The table below lists the surface energy and band gap of 15 films with (11-20) faces, calculated with PBEsol in the unnamed code.

\begin{tabular}{lrrrr}
\hline
crystal & crystal structure & film & surface energy (J/m²) & band gap (eV) \\
\hline
Cu4Ag3Pt(11-20) & R3m & 4.1 Å & 1.583 & 0.0 \\
Mg2Zn3S5(11-20) & R3m & 3.9 Å & 0.455 & 3.1 \\
Ca2NCl(11-20) & R-3m & 7.2 Å & 0.989 & 1.3 \\
Ti2CS(11-20) & P6\_3/mmc & 6.3 Å & 2.547 & 0.0 \\
Al2CuAg(11-20) & P-6m2 & 4.3 Å & 1.290 & 0.0 \\
CdHg4S5(11-20) & R3m & 6.2 Å & 0.315 & 1.0 \\
V2C(11-20) & CdI2 type & 5.7 Å & 3.826 & 0.0 \\
SrMg2As2(11-20) & P-3m1 & 4.4 Å & 0.781 & 1.4 \\
MgHfIn2O6(11-20) & P-3m1 & 3.5 Å & 0.613 & 2.1 \\
GaInSbAs(11-20) & R3m & 8.6 Å & 0.374 & 0.8 \\
TaSi2(11-20) & P6\_222 & 6.4 Å & 2.385 & 0.0 \\
ScGaIn2N4(11-20) & R-3m & 8.0 Å & 1.947 & 0.0 \\
GaCdSbSe(11-20) & R3m & 10.8 Å & 0.424 & 1.0 \\
ZnCdO2(11-20) & P3m1 & 5.1 Å & 0.822 & 1.1 \\
Zn5Te2Se2S(11-20) & R3m & 4.1 Å & 0.266 & 2.5 \\
\hline
\end{tabular}

The surface energy ranges from 0.266 J/m² for Zn5Te2Se2S(11-20) to 3.826 J/m² for V2C(11-20). Crystals with a larger band gap mostly have a lower surface energy. Not every pair follows the pattern. For Ca2NCl(11-20) and GaInSbAs(11-20), the band gaps are 1.3 eV and 0.8 eV, so Ca2NCl(11-20) has the larger band gap, yet the surface energies are 0.989 J/m² and 0.374 J/m², and the surface energy of Ca2NCl(11-20) is the higher one. Among the 3 crystals that contain zinc, the surface energy averages 0.514 J/m², while the others average 1.423 J/m².